Table of minimum direct gap and ionisation energy for films with (110) faces

For 6 films with (110) faces, the minimum direct gap and ionisation energy were calculated with HSEsol using the unnamed code, and the results are given below. These calculations start from structures relaxed with another method, r2SCAN.

| crystal | crystal structure | film | minimum direct gap (eV) | ionisation energy (eV) |
|---|---|---|---|---|
| LaNiBi(110) | half-Heusler | 11.7 Å | 0.4 | 3.57 |
| CdGeAs2(110) | I-42d | 8.4 Å | 1.4 | 5.42 |
| InAgSe2(110) | I-42d | 10.9 Å | 1.8 | 6.30 |
| ThCl4(110) | I4_1/amd | 17.9 Å | 5.2 | 9.14 |
| ThSiO4(110) | I4_1/amd | 5.0 Å | 5.3 | 7.90 |
| K2SiF6(110) | Fm-3m | 11.4 Å | 9.0 | 9.95 |

The highest ionisation energy in the table belongs to K2SiF6(110) (9.95 eV), the lowest to LaNiBi(110) (3.57 eV). Most crystals with a higher ionisation energy also show a larger minimum direct gap, although the pattern is not strict. Compare ThCl4(110) and ThSiO4(110): the ionisation energy is 9.14 eV for ThCl4(110) and 7.90 eV for ThSiO4(110), yet the minimum direct gap of ThCl4(110), 5.2 eV, is smaller than that of ThSiO4(110), 5.3 eV.